Each row of the table belongs to one of 8 films that contain copper and shows its density of states near the Fermi level, work function and surface energy, as GPAW 26.7.0 calculates them with PBEsol.

| crystal | crystal structure | film | DOS within 0.2 eV of the Fermi level (states/eV per atom) | work function (eV) | surface energy (J/m²) |
|---|---|---|---|---|---|
| SrMnCuAs2(100) | I-4m2 | 6.0 Å | 0.634 | 3.861 | 1.151 |
| Al6Cu(100) | C2/m | 11.2 Å | 0.399 | 4.211 | 1.095 |
| Al2CuIr(10-10) | P6_3mc | 10.8 Å | 0.337 | 4.244 | 2.159 |
| AlCuAg2(010) | Cm | 7.4 Å | 0.353 | 4.386 | 1.420 |
| Al2CuAg(110) | P4mm | 6.0 Å | 0.385 | 4.455 | 1.209 |
| AlCu(110) | P4/mmm | 14.0 Å | 0.342 | 4.519 | 1.198 |
| CuAuSn2(11-20) | P-6m2 | 8.5 Å | 0.376 | 4.520 | 0.870 |
| CuO(101) | P4_2/mmc | 5.1 Å | 0.651 | 5.605 | 0.636 |

Of all entries, CuO(101) has the highest density of states near the Fermi level, at 0.651 states/eV per atom, and Al2CuIr(10-10) the lowest density of states near the Fermi level, at 0.337 states/eV per atom. The surface energy and the density of states near the Fermi level tend to move in opposite directions: a higher surface energy usually comes with a lower density of states near the Fermi level. SrMnCuAs2(100) runs against this tendency: its surface energy is higher than that of CuAuSn2(11-20) (1.151 J/m² against 0.870 J/m²), yet its density of states near the Fermi level is higher (0.634 states/eV per atom against 0.376 states/eV per atom). If we average over the 5 crystals that contain aluminium, we obtain a density of states near the Fermi level of 0.363 states/eV per atom. The remaining crystals give 0.554 states/eV per atom.